### Data on mean nearest-neighbour distance and density for crystals of space group Pmmm

Calculations with PBEsol in VASP supplied the mean nearest-neighbour distance and density shown here for 19 crystals of space group Pmmm. Mean atomic mass is not a calculated result but follows from the chemical formula.

| crystal | mean atomic mass (u) | mean nearest-neighbour distance (Å) | density (g/cm³) |
|---|---|---|---|
| SiGe3O8 | 31 | 1.85 | 5.731 |
| W3MoO12 | 52 | 1.90 | 6.332 |
| SrMgMn2O5 | 34 | 2.01 | 4.861 |
| Hf2TiWO8 | 60 | 2.02 | 8.521 |
| ZrNb3O8 | 41 | 2.03 | 5.758 |
| YGa3N4 | 44 | 2.14 | 6.798 |
| Ti3NbC4 | 36 | 2.16 | 5.790 |
| NiPd3Si8 | 50 | 2.41 | 5.502 |
| FeCoNi2 | 58 | 2.42 | 9.103 |
| FeCo3 | 58 | 2.44 | 9.131 |
| Fe3CoNi8 | 58 | 2.45 | 9.111 |
| Mn2FeCoNi12 | 58 | 2.45 | 9.024 |
| CoCu2Pt | 95 | 2.51 | 12.938 |
| SiGeSn2Se8 | 81 | 2.55 | 5.383 |
| AlNi2Cu2IrMo2 | 82 | 2.59 | 10.596 |
| Zr2TaWSi4 | 82 | 2.60 | 8.510 |
| Hf7TaSi8 | 103 | 2.68 | 10.217 |
| Au3Pd3Ir4 | 168 | 2.70 | 18.558 |
| Cs2GeSnBrCl5 | 71 | 2.89 | 3.749 |

Among all entries, Cs2GeSnBrCl5 shows the largest mean nearest-neighbour distance (2.89 Å) and SiGe3O8 the smallest (1.85 Å). Mean atomic mass and mean nearest-neighbour distance tend to rise together here: where the mean atomic mass is higher, the mean nearest-neighbour distance is usually larger too. For W3MoO12 (mean atomic mass 52 u, mean nearest-neighbour distance 1.90 Å) and Ti3NbC4 (mean atomic mass 36 u, mean nearest-neighbour distance 2.16 Å), the tendency fails: the higher mean atomic mass belongs to W3MoO12, yet its mean nearest-neighbour distance is smaller.